Using SIESTA with WC, I obtained bulk modulus, Young's modulus and density for 12 crystals of space group Fm-3m. These are listed in the table.

| crystal | bulk modulus (GPa) | Young's modulus (GPa) | density (g/cm³) |
|---|---|---|---|
| Cs2AgBiBr6 | 27.36 | 26.74 | 5.0 |
| Cs2InAgBr6 | 29.04 | 30.61 | 4.9 |
| Cs2AgAsBr6 | 30.19 | 33.10 | 4.8 |
| Na2ZnHgH6 | 52.67 | 52.32 | 4.8 |
| Ca6SbAsN2 | 64.87 | 130.87 | 3.6 |
| HfVF6 | 83.60 | 78.39 | 4.4 |
| K2TaBiO6 | 130.57 | 234.05 | 6.8 |
| Ba2TiPbO6 | 150.05 | 223.80 | 7.3 |
| Sr2TiPbO6 | 152.92 | 183.37 | 6.5 |
| TiCu3 | 168.72 | 149.36 | 8.0 |
| BaSrHf2O6 | 175.84 | 274.76 | 8.0 |
| TaFe3 | 232.37 | 231.28 | 11.6 |

- Of all the crystals, TaFe3 has the highest density, at 11.6 g/cm³, and Ca6SbAsN2 has the lowest, at 3.6 g/cm³.
- Crystals with a higher density mostly have a higher bulk modulus as well.
- Cs2AgBiBr6 and Ca6SbAsN2 are an exception. Cs2AgBiBr6 has the higher density (5.0 g/cm³ against 3.6 g/cm³). Yet its bulk modulus is lower, at 27.36 GPa against 64.87 GPa.

These calculations do not show whether all of these crystals can be made, and some of them exist only on paper.